We tabulate the lattice parameter a and Young's modulus for 14 crystals of space group Fm-3m that contain barium. Every entry was calculated. The method is PBEsol, and the program is GPAW 26.7.0.

```
crystal    a (Å)  Young's modulus (GPa)
Ba2TaAlO6   7.96                  263.7
Ba2WMoO6    8.05                  249.3
BaSn2PbO6   8.19                  233.4
Ba2YNbO6    8.41                  212.5
Ba2NiWO6    8.02                  191.7
Ba2BiPO6    8.14                  191.3
Ba2CaMoO6   8.35                  168.1
Ba2ZnWO6    8.10                  165.2
Ba2ZnTeO6   8.12                  160.9
Ba6GeSnO2  10.76                   68.4
BaCa3       8.90                   21.8
Ba3Sr       9.67                   15.4
CsBa3      10.15                    6.9
Cs3Ba      11.33                    3.7
```

The largest lattice parameter a belongs to Cs3Ba, with 11.33 Å. The smallest belongs to Ba2TaAlO6, with 7.96 Å. The Young's modulus mostly falls as the lattice parameter a grows. A few crystals may break this pattern. An exception: Ba2YNbO6 has a lattice parameter a of 8.41 Å, above the 8.10 Å of Ba2ZnWO6. Its Young's modulus, 212.5 GPa, is higher than the 165.2 GPa of Ba2ZnWO6. The 10 crystals that contain oxygen have a mean lattice parameter a of 8.41 Å. The remaining crystals average 10.01 Å.